### Results for crystals of space group I4/m that contain tellurium: volume per atom and density

The table lists volume per atom and density for 11 crystals of space group I4/m that contain tellurium, calculated with MACE-MPA-0 in MACE 0.3.16. The mean atomic mass is not a result of the calculations, but follows directly from the chemical formula.

```json
[
  {"crystal": "Ba2CdTeS6", "volume per atom (Å³)": 27.12, "mean atomic mass (u)": 70.70, "density (g/cm³)": 4.3},
  {"crystal": "Sr2MnTeO6", "volume per atom (Å³)": 13.63, "mean atomic mass (u)": 45.38, "density (g/cm³)": 5.5},
  {"crystal": "Sr2NiTeO6", "volume per atom (Å³)": 13.00, "mean atomic mass (u)": 45.75, "density (g/cm³)": 5.8},
  {"crystal": "Sr2CuTeO6", "volume per atom (Å³)": 13.13, "mean atomic mass (u)": 46.24, "density (g/cm³)": 5.8},
  {"crystal": "Sr2ZnTeO6", "volume per atom (Å³)": 13.15, "mean atomic mass (u)": 46.42, "density (g/cm³)": 5.9},
  {"crystal": "Ti5Te4", "volume per atom (Å³)": 21.75, "mean atomic mass (u)": 83.30, "density (g/cm³)": 6.4},
  {"crystal": "Cu4TeSe5", "volume per atom (Å³)": 18.98, "mean atomic mass (u)": 77.66, "density (g/cm³)": 6.8},
  {"crystal": "Zr5Te4", "volume per atom (Å³)": 25.55, "mean atomic mass (u)": 107.39, "density (g/cm³)": 7.0},
  {"crystal": "Sr2PtTeO6", "volume per atom (Å³)": 14.04, "mean atomic mass (u)": 59.39, "density (g/cm³)": 7.0},
  {"crystal": "Nb5Te4", "volume per atom (Å³)": 21.67, "mean atomic mass (u)": 108.33, "density (g/cm³)": 8.3},
  {"crystal": "Hf5Te4", "volume per atom (Å³)": 24.63, "mean atomic mass (u)": 155.87, "density (g/cm³)": 10.5}
]
```

The largest volume per atom in the table belongs to Ba2CdTeS6 (27.12 Å³), the smallest to Sr2NiTeO6 (13.00 Å³). As a rule, though not without exceptions, the mean atomic mass is higher for crystals whose volume per atom is larger.

The comparison of Ba2CdTeS6 with Nb5Te4 runs against the tendency: the volume per atom of Ba2CdTeS6 is larger (27.12 Å³ against 21.67 Å³), whereas its mean atomic mass is lower (70.70 u against 108.33 u). Here, too, the tendency does not hold. For Sr2MnTeO6, the volume per atom is larger than for Sr2CuTeO6 (13.63 Å³ and 13.13 Å³), whereas the mean atomic mass is lower (45.38 u and 46.24 u). Averaged over the 5 crystals that contain oxygen, the volume per atom is 13.39 Å³, while the remaining crystals average 23.28 Å³. The series Ti5Te4 21.75 Å³, Zr5Te4 25.55 Å³, Hf5Te4 24.63 Å³ differs in a single element, taken from successive rows of one group, and its volume per atom goes up at some steps and down at others.